### Formation energy, elastic constant C13 and elastic constant C11 for a set of crystals of space group P3m1

The table lists the formation energy, elastic constant C13 and elastic constant C11 of 10 crystals of space group P3m1, all calculated with PET-OMAD-S in UPET.

| crystal | formation energy (eV/atom) | C13 (GPa) | C11 (GPa) |
|---|---|---|---|
| ZrHf2C2N | -1.3733 | 142 | 443 |
| MgSiN2 | -0.9557 | 69 | 297 |
| AlGa4InN6 | -0.6111 | 90 | 297 |
| YAl2Ga3N6 | -0.9542 | 90 | 284 |
| Al3Ga5As5P3 | -0.3842 | 31 | 125 |
| Al2InAsP2 | -0.3854 | 41 | 121 |
| AlTlPt4P3I3 | -0.2949 | 39 | 115 |
| In3SbP2 | -0.1143 | 32 | 87 |
| MgCdSeS | -0.9507 | 39 | 74 |
| KAu3IN | 0.1411 | 12 | 53 |

In most cases, a higher formation energy went with a lower elastic constant C13. The tendency did not hold for AlGa4InN6 and MgSiN2. AlGa4InN6 had a formation energy of -0.6111 eV/atom and an elastic constant C13 of 90 GPa, while MgSiN2 had -0.9557 eV/atom and 69 GPa, so the higher formation energy came with the higher elastic constant C13. A mean formation energy of -0.2947 eV/atom was found for the 4 crystals that contain phosphorus, compared with -0.7840 eV/atom for the remaining ones.